### Change in volume per atom and distance to the site's neighbours for a set of point defects in crystals that contain sulfur

This table covers 8 point defects in crystals that contain sulfur. The change in volume per atom and distance to the site's neighbours shown for each were calculated with r2SCAN, with VASP as the code.

```
crystal	crystal structure	defect	change in volume (%)	mean distance to neighbours (Å)
In2S3	R-3c	I-doped, cell of 30 atoms	4.6	3.1517
Zn2SeS	P3m1	In-doped, cell of 36 atoms	2.4	2.6581
CuInS2	I-42d	Sn-doped, cell of 32 atoms	0.9	2.5976
Ir3S8	R-3	As-doped, cell of 33 atoms	0.1	2.4087
ZnS	P6_3mc	25% P	0.0	2.3690
Co3S4	Fd-3m	12.5% P	-0.1	2.2140
SnS	Pnma	Sb-doped, cell of 32 atoms	-1.1	2.5763
NbSnS2	P6_3/mmc	25% O	-8.8	2.2205
```

The largest change in volume per atom in the table belongs to I-doped In2S3 (4.6 %), and the smallest to NbSnS2 with 25% O (-8.8 %). Crystals with a larger distance to the site's neighbours tend to have a larger change in volume per atom as well, though not in every case. One exception is Sb-doped SnS compared with ZnS with 25% P: Sb-doped SnS has the larger distance to the site's neighbours of the two (2.5763 Å against 2.3690 Å), yet its change in volume per atom is smaller (-1.1 % against 0.0 %). A good pair to compare is Co3S4 with 12.5% P and NbSnS2 with 25% O. Their distances to the site's neighbours are close, at 2.2140 Å and 2.2205 Å, while their changes in volume per atom are well apart, at -0.1 % and -8.8 %.